Results for crystals of space group Pmm2: mean nearest-neighbour distance, density, formation energy and net spin moment per atom

For 7 crystals of space group Pmm2, the following table gives the mean nearest-neighbour distance, density, formation energy and net spin moment per atom as calculated with PBE in VASP.

```
crystal     mean nearest-neighbour distance (Å)  density (g/cm³)  formation energy (eV/atom)  net moment per atom (μB)
HfV3O8                                     1.87              5.1                      -2.548                     0.250
Ba2NbFeO6                                  2.15              6.2                      -2.498                     0.427
ZrCo3Si4                                   2.38              6.1                      -0.382                     0.035
MnFe2CoPt8                                 2.70             16.9                      -0.240                     1.201
MnFe2CoPd8                                 2.69             10.3                      -0.112                     1.229
MnCoCu3Pd3                                 2.62              9.5                      -0.040                     0.866
ZnCdFeNi                                   2.63              8.4                       0.164                     0.738
```

In most cases, a crystal with a higher density also has a larger net spin moment per atom. The tendency does not hold for ZrCo3Si4 and HfV3O8. With 6.1 g/cm³ against 5.1 g/cm³, ZrCo3Si4 has the higher density, yet its net spin moment per atom is smaller: 0.035 μB against 0.250 μB.

The 3 crystals that contain manganese have a mean net spin moment per atom of 1.099 μB, the others a mean of 0.362 μB. The net spin moment per atom ranges from 0.035 μB for ZrCo3Si4 to 1.229 μB for MnFe2CoPd8.